Calculated values of band gaps for crystals that contain tin

The band gaps of 8 crystals that contain tin were computed at the SCAN level with VASP 6.6.1. The table below gives the results. The geometries came from an earlier relaxation with PBE. Unlike the other columns, the mean atomic mass came from the formula rather than from the calculations.

| crystal | structure | band gap (eV) | mean atomic mass (u) |
|---|---|---|---|
| Ti2SnPb3O9 | Cm | 2.542 | 65.3 |
| SrHfSnPbO6 | Pmmm | 3.642 | 68.8 |
| Si3SnO8 | C2/m | 3.751 | 27.6 |
| Cs4CaSn2PbBr12 | I4/mmm | 1.567 | 98.8 |
| Hf3GeSn2 | P-6m2 | 0.000 | 140.9 |
| CuAg2Sn | P3m1 | 0.000 | 99.5 |
| SiSn | Pmma | 0.000 | 73.4 |
| MoSnPbC | P3m1 | 0.000 | 108.5 |

The 3 crystals that contain oxygen had a mean band gap of 3.312 eV. The others had a mean of 0.313 eV. In general, the mean atomic mass was lower where the band gap was larger. SrHfSnPbO6 (band gap 3.642 eV, mean atomic mass 68.8 u) and Ti2SnPb3O9 (band gap 2.542 eV, mean atomic mass 65.3 u) did not fit: the crystal with the larger band gap had the higher mean atomic mass.